## Work function, surface energy, density of states near the Fermi level and mean nearest-neighbour distance of films with (100) faces

Below are the work function, surface energy, density of states near the Fermi level and mean nearest-neighbour distance of 7 films with (100) faces, all computed with r2SCAN using the unnamed plane-wave code.

```
crystal        crystal structure    film  work function (eV)  surface energy (J/m²)  DOS within 0.2 eV of the Fermi level (states/eV per atom)  mean nearest-neighbour distance (Å)
Ni2B(100)                 I4/mcm   4.9 Å                4.35                  2.857                                                      0.578                                1.954
HfCo4Ge6(100)              I-42m   9.2 Å                4.54                  1.745                                                      0.609                                2.331
AlCoAg(100)                 I4mm   5.8 Å                4.10                  1.853                                                      0.903                                2.441
Nb2Mo3(100)                 C2/m  19.4 Å                4.00                  3.089                                                      0.607                                2.676
Zr2TaGe2(100)             P4/mbm   3.5 Å                3.95                  2.435                                                      1.249                                2.752
LaGeSn(100)                I-4m2   6.5 Å                3.18                  0.838                                                      0.502                                2.816
AlIn6(100)                  C2/m  17.5 Å                3.98                  0.371                                                      0.383                                3.097
```

Crystals with a larger mean nearest-neighbour distance mostly have a smaller work function. One exception is HfCo4Ge6(100) compared with Ni2B(100): a larger mean nearest-neighbour distance (2.331 Å against 1.954 Å), but a larger work function (4.54 eV against 4.35 eV).